### Crystals of space group R3m compared by volume per atom, density and minimum direct gap

Here we give calculated volume per atom, density and minimum direct gap for 8 crystals of space group R3m. All values come from r2SCAN runs in the unnamed plane-wave code.

```
crystal      volume per atom (Å³)  density (g/cm³)  minimum direct gap (eV)
MgAl4As4Se                  23.49             3.61                      2.2
Mg2Hg2SeS3                  25.16             5.16                      1.0
Ti2AlNi2P                   14.43             5.20                      0.5
HgPbTe2                     41.36             6.65                      0.7
AlGa2In2P5                  22.46             4.07                      1.3
MgPb3Te2Se2                 29.93             7.34                      1.0
Al4GaSb5                    29.35             4.45                      1.0
ScZnAsSe                    25.66             4.27                      2.1
```

The highest density in the table belongs to MgPb3Te2Se2 (7.34 g/cm³), the lowest to MgAl4As4Se (3.61 g/cm³). As the density rises, the minimum direct gap mostly drops, though not in every case. Compare MgPb3Te2Se2 and Ti2AlNi2P: MgPb3Te2Se2 has the higher density, 7.34 g/cm³ against 5.20 g/cm³, yet its minimum direct gap of 1.0 eV is larger than the 0.5 eV found for Ti2AlNi2P. For the 4 crystals that contain aluminium, the mean density is 4.33 g/cm³, compared with 5.86 g/cm³ for all other entries.